**Distance to the site's neighbours, substitution energy and change in volume per atom in a set of point defects in crystals that contain antimony**

Here are 11 point defects in crystals that contain antimony. The columns show distance to the site's neighbours, substitution energy and change in volume per atom. These are calculated values. The method is PET-OMAD-S+D3(BJ), and the program is UPET.

```
crystal,crystal structure,defect,mean distance to neighbours (Å),substitution energy (eV),change in volume (%)
BiSbTe2Se,R3m,"Zn-doped, cell of 35 atoms",2.7829,0.05,-1.6
In2SbP,P-4m2,"Si-doped, cell of 32 atoms",2.5356,0.80,-1.5
Al2Ga3SbAs4,R3m,"P-doped, cell of 30 atoms",2.3766,-0.16,-0.8
Sb4Te3Se3,P-1,"S-doped, cell of 30 atoms",2.9044,-0.11,-0.7
Al5GaSb6,P3m1,"Zn-doped, cell of 36 atoms",2.5862,0.55,-0.3
Al5In2Sb6As,Cm,"Ga-doped, cell of 28 atoms",2.6191,-0.06,-0.2
BiSb5Te6,P3m1,"Sn-doped, cell of 36 atoms",3.0522,-0.45,0.0
Sb2Te2S,P3m1,"Se-doped, cell of 45 atoms",2.8256,0.11,0.4
Bi2Sb2Se3S3,R3m,"Cl-doped, cell of 30 atoms",3.0548,-0.50,0.5
Al4Sb2AsP,P-42m,"Mg-doped, cell of 32 atoms",2.6187,0.21,0.8
Sb2Te2Se,C2/m,"I-doped, cell of 30 atoms",3.2205,-0.44,1.1
```

Among these crystals, Si-doped In2SbP has the highest substitution energy. Cl-doped Bi2Sb2Se3S3 has the lowest one. Compare the substitution energy with the distance to the site's neighbours. Crystals with a higher substitution energy mostly have a smaller distance to the site's neighbours. This is a tendency, not a rule. Se-doped Sb2Te2S and P-doped Al2Ga3SbAs4 break this trend. Se-doped Sb2Te2S has the higher substitution energy of the two, 0.11 eV against −0.16 eV. Yet its distance to the site's neighbours is larger: 2.8256 Å against 2.3766 Å. Averages help here. The 3 crystals that contain bismuth reach a mean substitution energy of −0.30 eV. The rest give a mean of 0.11 eV.

Each defect is neutral. The energies assume that atoms go to or come from the pure elements.